The table lists the minimum direct gap and ionisation energy of 7 films that contain silicon. All values were calculated with HSE06 in VASP 6.6.1. Structure relaxation was done earlier, with PBE.

```
crystal,crystal structure,film,minimum direct gap (eV),ionisation energy (eV)
Mg6SiGe2(100),Immm,4.5 Å,0.8,3.94
Mg6SiGeSn(100),Imm2,4.6 Å,0.9,3.99
Si2PbC3(100),Imm2,9.8 Å,1.3,5.55
SiGeSn3C3(11-20),R3m,3.6 Å,0.5,4.60
SiGeSn(010),Cm,"4.2 Å, H-capped",2.7,5.42
SiGe(11-20),P-3m1,"9.9 Å, H-capped",2.0,4.97
BeSiN2(110),I-42d,8.6 Å,4.2,7.11
```

BeSiN2(110) has the highest ionisation energy in the table, 7.11 eV. The lowest ionisation energy belongs to Mg6SiGe2(100), with 3.94 eV. The minimum direct gap and the ionisation energy mostly rise together. A crystal with a larger minimum direct gap usually has a higher ionisation energy. The trend fails for Mg6SiGe2(100) and SiGeSn3C3(11-20). Their minimum direct gap values are 0.8 eV and 0.5 eV. Their ionisation energy values are 3.94 eV and 4.60 eV. The ionisation energy of Mg6SiGe2(100) is lower, although its minimum direct gap is larger.